**Calculated density of states near the Fermi level and net spin moment per atom of films that contain iron**

For 8 films that contain iron, the density of states near the Fermi level and net spin moment per atom were calculated with r2SCAN+rVV10, using VASP 6.6.1, and the results are collected in the table. Structural relaxation was not part of these runs. It had been done before, with PBE.

| crystal | crystal structure | film | DOS within 0.2 eV of the Fermi level (states/eV per atom) | net moment per atom (μB) |
|---|---|---|---|---|
| Fe4Co(001) | I4/mmm | 7.1 Å | 1.1 | 2.746 |
| Fe3Co(110) | Fm-3m | 6.0 Å | 0.7 | 2.598 |
| Fe3Co2Ni(010) | Cmmm | 5.8 Å | 0.8 | 2.218 |
| Fe3Ni2(001) | C2/m | 16.5 Å | 0.8 | 1.981 |
| Fe2As(100) | P4/nmm | 9.2 Å | 0.7 | 1.786 |
| FeGe(001) | P2_13 | 9.3 Å | 0.6 | 1.092 |
| MnFeNi4Si2(110) | – | 8 Å, Fe at the surface | 0.6 | 1.066 |
| FeCoB2(010) | Amm2 | 8.6 Å | 0.6 | 0.547 |

As a rule, where the density of states near the Fermi level is higher, the net spin moment per atom is larger too. Fe3Ni2(001) and Fe3Co(110) go against this tendency: Fe3Ni2(001) has the higher density of states near the Fermi level (0.8 states/eV per atom against 0.7 states/eV per atom), yet its net spin moment per atom is smaller, 1.981 μB against 2.598 μB. The largest net spin moment per atom in this set belongs to Fe4Co(001) (2.746 μB) and the smallest to FeCoB2(010) (0.547 μB).